# Calculated band gap, density, mean nearest-neighbour distance and formation energy for a set of crystals that contain iodine

The table below collects the band gap, density, mean nearest-neighbour distance and formation energy of 15 crystals that contain iodine, all of which were calculated at the PBE level with CP2K. The band gaps reported here come from PBE, which usually yields values smaller than those measured. PBE usually gives volumes slightly larger than measured ones, and hence densities that are slightly too low.

```
crystal	structure	band gap (eV)	density (g/cm³)	mean nearest-neighbour distance (Å)	formation energy (eV/atom)
LaTi2S4I	P4/mmm	0.00	3.8	2.50	-1.415
CaNiPI	R3m	0.00	3.9	2.65	-0.766
La3C2I	P-3m1	0.00	6.1	2.80	-0.472
GaInBiI	P6_3mc	0.00	5.6	2.89	-0.136
Hg2BiI	R3m	0.00	7.1	2.96	-0.111
Cs2AlCuI6	P4/mmm	0.00	4.7	3.09	-0.977
Cs2AlAuI6	P4/mmm	0.00	5.0	3.11	-0.985
KNa2SbI6	P4/m	0.28	3.4	3.17	-0.925
CsPbIBr2	Pmmm	2.40	4.4	3.29	-1.309
Ba2SeI2	Ibam	2.53	4.1	3.29	-1.942
Sr2TlAsI2	P-6m2	0.30	5.0	3.35	-1.162
InI	zinc blende	2.02	3.3	3.42	-0.549
Rb2SnPbI6	P4/mmm	0.85	4.0	3.43	-1.077
CsKICl	R3m	3.77	3.1	3.45	-1.800
InI	rock salt	1.26	4.6	3.52	-0.651
```

The data suggest that the mean nearest-neighbour distance is generally larger in crystals whose band gap is larger. A counterexample is provided by Ba2SeI2, whose band gap is larger than that of Rb2SnPbI6 (2.53 eV against 0.85 eV) while its mean nearest-neighbour distance is smaller (3.29 Å against 3.43 Å).